## Table of formation energy and elastic constant C11 for crystals that contain aluminium

For 11 crystals that contain aluminium, the formation energy and elastic constant C11 were calculated with PET-MAD-S 1.6 using UPET, and the results are collected below.

| crystal | structure | formation energy (eV/atom) | C11 (GPa) |
|---|---|---|---|
| AlGa2Sb2N | I-4m2 | 0.08 | 86.96 |
| Al3Ag | Cu3Au type | 0.01 | 150.71 |
| AlGaTlSb3 | P3m1 | -0.12 | 77.33 |
| AlGa2InSb4 | R3m | -0.23 | 84.18 |
| AlIn2Sb3 | I-4m2 | -0.24 | 80.54 |
| AlIn2As2N | I-4m2 | -0.24 | 141.78 |
| Al3B2As3P2 | R3m | -0.26 | 167.19 |
| TiAl6W | P4/mmm | -0.33 | 203.55 |
| Ti4Al5Ag | P4/mmm | -0.38 | 202.75 |
| AlInAg2Te4 | I-4 | -0.41 | 54.55 |
| AlAs | wurtzite | -0.61 | 128.80 |

Of all entries, AlGa2Sb2N has the highest formation energy, at 0.08 eV/atom, and AlAs the lowest formation energy, at -0.61 eV/atom. No clear trend connects elastic constant C11 with formation energy in this set. Grouping the crystals by whether they contain gallium gives a mean formation energy of -0.09 eV/atom for the 3 that do and -0.31 eV/atom for the others.